# Results for crystals that contain copper: elastic constant C44 and product of resistivity and mean free path

This table gives the elastic constant C44 and product of resistivity and mean free path for 7 crystals that contain copper. The values come from calculations with PBEsol, done in the unnamed code.

| crystal | structure | C44 (GPa) | resistivity × mean free path (×10⁻¹⁶ Ω m²) |
|---|---|---|---|
| Al4CuW | I4/mmm | 80.5 | 24.019 |
| Al4CuMo | I4/mmm | 76.6 | 23.850 |
| Al3Cu2Rh | P4/mmm | 101.0 | 11.507 |
| TiAl4Cu | I4/mmm | 57.7 | 10.972 |
| AlCuPt2 | I4/mmm | 102.9 | 10.758 |
| AlCuPd2 | I4/mmm | 101.3 | 10.534 |
| Ti3Cu2Mo | P-3m1 | 34.0 | 10.010 |

The elastic constant C44 is highest for AlCuPt2, with 102.9 GPa. It is lowest for Ti3Cu2Mo, with 34.0 GPa. For these crystals, the product of resistivity and mean free path and the elastic constant C44 appear unrelated. TiAl4Cu and AlCuPt2 have nearly the same product of resistivity and mean free path, 10.972 ×10⁻¹⁶ Ω m² and 10.758 ×10⁻¹⁶ Ω m². Their elastic constant C44 differs clearly, 57.7 GPa against 102.9 GPa.